Formation energy and density across crystals of space group Cm that contain nitrogen

For 11 crystals of space group Cm that contain nitrogen, the formation energy and density were calculated with PBEsol. The calculations were run in Quantum ESPRESSO 7.5, and the results are collected in the table below.

<table>
<tr><th>crystal</th><th>formation energy (eV/atom)</th><th>density (g/cm³)</th></tr>
<tr><td>Ta3Nb2VN3</td><td>−1.0699</td><td>11.964</td></tr>
<tr><td>Ta3Nb3CN5</td><td>−1.2179</td><td>11.915</td></tr>
<tr><td>TiNbMo2N4</td><td>−0.9881</td><td>8.145</td></tr>
<tr><td>Zr5HfC3N3</td><td>−1.3364</td><td>8.091</td></tr>
<tr><td>In4As2PN</td><td>−0.0245</td><td>5.708</td></tr>
<tr><td>Sc2AlIn3N6</td><td>−0.8024</td><td>5.366</td></tr>
<tr><td>Al2InBN4</td><td>−0.7764</td><td>4.739</td></tr>
<tr><td>AlGa5P3N3</td><td>−0.4252</td><td>4.680</td></tr>
<tr><td>Al3InN4</td><td>−1.0627</td><td>4.497</td></tr>
<tr><td>GaAl3N4</td><td>−1.2718</td><td>4.014</td></tr>
<tr><td>B6PN5</td><td>−0.8788</td><td>3.388</td></tr>
</table>

The formation energy ranges from −1.3364 eV/atom for Zr5HfC3N3 to −0.0245 eV/atom for In4As2PN. In this table, the density and the formation energy show no clear relation. The mean formation energy is −0.4428 eV/atom for the 3 crystals that contain phosphorus. It is −1.0657 eV/atom for all other crystals in the table.